For 12 point defects in crystals that contain tin, the defect formation energy and maximum shift of a host atom below were calculated with PET-OMat-S+D3(BJ) using UPET 0.3.1.

```
crystal        crystal structure                                                                                      defect  defect formation energy (eV)  max. shift of a host atom (Å)
HfSiGe2Sn4O16               Fmmm                                                  Sn vacancy (site 1 of 2), cell of 23 atoms                        11.143                          0.119
Sn3N4                      Fd-3m                                                  Sn vacancy (6-fold site), cell of 27 atoms                         7.841                          0.172
TiSn2Se2S4                 P-3m1                                                                Ti vacancy, cell of 35 atoms                         7.167                          0.111
SiGe3Sn2N8                   R3m                                                  Sn vacancy (6-fold site), cell of 27 atoms                         6.908                          0.117
Hf2SnS6                    P-3m1                                                   S vacancy (site 1 of 3), cell of 35 atoms                         3.951                          0.067
Si3SnC4                     P3m1  Si-on-C antisite (site 3 of 4), −1.5% biaxial strain in the (0001) plane, cell of 32 atoms                         3.664                          0.271
ZrSnSeS3                    P3m1                                                   S vacancy (site 1 of 3), cell of 23 atoms                         1.884                          0.646
HfSnS4                      Imma                                         S vacancy (next to 1 Hf and 2 Sn), cell of 23 atoms                         1.664                          0.444
NaSnSb                    P6_3mc                                                                Sn vacancy, cell of 23 atoms                         1.315                          0.614
PtSnTe2S2                     Cm                                           Sn-on-Te antisite (site 1 of 3), cell of 24 atoms                         0.157                          0.299
HfSn3O8                     C222                                                           Hf interstitial, cell of 37 atoms                        −0.061                          1.738
TiSn2Se6                   P-3m1                                                           Li interstitial, cell of 37 atoms                        −1.830                          0.175
```

A higher defect formation energy tends to go with a smaller maximum shift of a host atom. The S vacancy in ZrSnSeS3 and the Li interstitial in TiSn2Se6 run against the tendency. The S vacancy in ZrSnSeS3 has the higher defect formation energy, 1.884 eV against −1.830 eV, yet the larger maximum shift of a host atom, 0.646 Å against 0.175 Å. The 3 crystals that contain silicon have a mean defect formation energy of 7.238 eV, the others one of 2.454 eV. The energies given are for neutral defects, taking the pure elements as the source and sink of exchanged atoms.